Data on crystals of the NiAs type: volume per atom, formation energy and lattice parameter c

Listed here are 8 crystals of the NiAs type with their volume per atom, formation energy and lattice parameter c. All values were calculated with SevenNet-0 in SevenNet 0.13.0.

```
crystal  volume per atom (Å³)  formation energy (eV/atom)  c (Å)
NiAs                     14.4                     -0.2994  5.031
TiTe                     21.5                     -0.6672  7.252
CoSe                     14.5                     -0.1572  5.086
TiS                      14.9                     -1.4427  6.431
CuSn                     19.4                     -0.0276  5.066
NiS                      13.3                     -0.2681  5.200
CoS                      12.5                     -0.3100  5.172
VS                       13.3                     -0.8686  6.142
```

For lattice parameter c, the extremes are TiTe with 7.252 Å and NiAs with 5.031 Å. Where the formation energy is higher, the lattice parameter c is in most cases smaller. Compared with NiAs, CoSe has the higher formation energy (-0.1572 eV/atom against -0.2994 eV/atom), but its lattice parameter c, 5.086 Å, is larger than the 5.031 Å of NiAs.